**Computed gap between filled and empty levels and maximum atomic spin moment for point defects in crystals that contain aluminium**

The table lists the calculated gap between filled and empty levels and maximum atomic spin moment of 12 point defects in crystals that contain aluminium, obtained at the LAK level with VASP. Before these calculations, the crystal structures had been relaxed with PBE.

\begin{tabular}{lrrrr}
\hline
crystal & crystal structure & defect & gap between filled and empty levels (eV) & max. spin moment of an atom (μB) \\
\hline
LuAlO3 & Cm & Al vacancy (4-fold site), cell of 29 atoms & 1.000 & 0.6 \\
AlGa2In3N6 & P3m1 & In vacancy (site 1 of 3), cell of 35 atoms & 0.265 & 0.6 \\
AlN & zinc blende & Al vacancy, cell of 31 atoms & 0.960 & 0.5 \\
NaAlO2 & R-3m & Al vacancy, +1.2\% biaxial strain in the (0001) plane, cell of 27 atoms & 0.033 & 0.4 \\
ZnAl6SnN8 & Pm & O-doped, cell of 32 atoms & 0.643 & 0.3 \\
AlInCdO4 & R3m & Ag-doped, cell of 28 atoms & 0.000 & 0.3 \\
Al3B2P5 & Imm2 & S-doped, cell of 30 atoms & 0.241 & 0.3 \\
Al2O3 & R-3c & Pb-doped, cell of 40 atoms & 0.700 & 0.2 \\
Sr2TaAlO6 & Fm-3m & Al-on-Ta antisite, cell of 40 atoms & 0.000 & 0.2 \\
AlGaSbAs & P3m1 & 25\% O & 0.000 & 0.2 \\
Al3GaO6 & R3 & Hg-doped, cell of 40 atoms & 0.000 & 0.2 \\
Al2SbAs & P-4m2 & As vacancy, cell of 31 atoms & 0.000 & 0.1 \\
\hline
\end{tabular}

The mean gap between filled and empty levels was 0.623 eV for the 3 crystals that contain nitrogen and 0.219 eV for the remainder. The maximum atomic spin moment and the gap between filled and empty levels tended to go up together in this table. The tendency did not hold for the Al vacancy in NaAlO2 and Pb-doped Al2O3. Although the Al vacancy in NaAlO2 had the larger maximum atomic spin moment, 0.4 μB against 0.2 μB, its gap between filled and empty levels was smaller (0.033 eV against 0.700 eV).